For 11 crystals of three elements, the density and volume per atom below were computed with r2SCAN using GPAW 26.7.0.

| crystal | structure | density (g/cm³) | volume per atom (Å³) |
|---|---|---|---|
| Ti3WO8 | C2/m | 5.87 | 10.7 |
| Zr2HfO6 | I4/mmm | 7.75 | 10.9 |
| PbZrO3 | Amm2 | 7.88 | 14.6 |
| BaSnF6 | R-3 | 5.23 | 14.7 |
| HfCu2P2 | P-3m1 | 7.97 | 15.3 |
| NaAgO | I4/mmm | 4.74 | 17.1 |
| CuAu3Sn2 | Immm | 12.72 | 19.4 |
| TiPtSn | half-Heusler | 10.13 | 19.8 |
| GaInSe2 | R3m | 5.78 | 24.6 |
| InAuSb | P4/nmm | 9.57 | 25.1 |
| YTlSe2 | R-3m | 6.45 | 29.0 |

Here density and volume per atom vary without a clear connection. Density = 1.6605 × mean atomic mass / volume per atom, with mass in u, volume in Å³ and density in g/cm³. For the 3 crystals that contain tin, the density averages 9.36 g/cm³. For the others it averages 7.00 g/cm³.